Below are 10 crystals of space group P4/nmm with their mean nearest-neighbour distance and Young's modulus. The values were calculated with PET-OMat-S, using UPET.

```
crystal   mean nearest-neighbour distance (Å)  Young's modulus (GPa)
ThBi2                                   3.276                     64
CeMgBiSb                                3.137                     68
ZrTiAg                                  2.872                     88
LiMgSb                                  2.829                     45
ZrTiSi                                  2.718                    143
LiMgAs                                  2.631                     94
FeCoPtMo                                2.629                    232
NbSiAs                                  2.625                    236
LiMgP                                   2.544                    109
MgZnO2                                  2.130                    213
```

The Young's modulus ranges from 45 GPa for LiMgSb to 236 GPa for NbSiAs. In most cases, the crystal with the larger mean nearest-neighbour distance has the lower Young's modulus.

CeMgBiSb and LiMgSb go against this. The mean nearest-neighbour distance of CeMgBiSb is larger (3.137 Å against 2.829 Å), but its Young's modulus is higher (68 GPa against 45 GPa). A further exception is FeCoPtMo compared with LiMgP. FeCoPtMo has the larger mean nearest-neighbour distance (2.629 Å versus 2.544 Å), while its Young's modulus of 232 GPa is higher than that of LiMgP, which is 109 GPa. For LiMgAs and FeCoPtMo, the mean nearest-neighbour distance hardly differs (2.631 Å, 2.629 Å), while the Young's modulus does (94 GPa, 232 GPa). Split the table by whether the crystals contain lithium: the 3 that do average 83 GPa in Young's modulus, the others 149 GPa. Down one group, with the rest of the formula fixed, the Young's modulus falls at each step: LiMgP 109 GPa, LiMgAs 94 GPa, LiMgSb 45 GPa.